Calculated values: minimum direct gap and formation energy of crystals that contain oxygen

Here are minimum direct gap and formation energy of 15 crystals that contain oxygen. Every number comes from a PBEsol calculation in Quantum ESPRESSO.

\begin{tabular}{lrrr}
\hline
crystal & structure & minimum direct gap (eV) & formation energy (eV/atom) \\
\hline
RbTlO2 & R-3m & 1.07 & -1.057 \\
SrCd3O4 & R-3m & 0.53 & -1.490 \\
TaSbO5 & Pmc2\_1 & 0.85 & -2.048 \\
AlGaO3 & I4/mcm & 0.58 & -2.085 \\
Ba2CdO3 & C2/c & 2.07 & -2.095 \\
BaAlInO4 & R3m & 2.16 & -2.211 \\
HfSiGe2O8 & I-4 & 1.89 & -2.286 \\
Li2NbPO6 & R3 & 3.41 & -2.350 \\
HfTiW2O10 & Pmm2 & 0.41 & -2.574 \\
Li2TiO3 & C2/c & 2.51 & -2.729 \\
LaYGa2O6 & I-42m & 3.64 & -2.738 \\
ZrTi2SnO8 & I-4 & 2.46 & -2.826 \\
Zr3SiO8 & Amm2 & 3.53 & -3.149 \\
HfTi3O8 & Pm & 3.17 & -3.176 \\
Sr2HfTiO6 & Fm-3m & 2.55 & -3.346 \\
\hline
\end{tabular}

The formation energy of RbTlO2 is the highest in the set (-1.057 eV/atom), and that of Sr2HfTiO6 is the lowest (-3.346 eV/atom). Crystals with a larger minimum direct gap tend to have a lower formation energy, though not without exceptions.

The tendency breaks for RbTlO2 and HfTiW2O10. Although the minimum direct gap of RbTlO2 (1.07 eV) is larger than that of HfTiW2O10 (0.41 eV), the formation energy of RbTlO2 (-1.057 eV/atom) is higher than that of HfTiW2O10 (-2.574 eV/atom). 5 of the crystals contain titanium. Their mean formation energy is -2.930 eV/atom, compared with -2.151 eV/atom for the rest.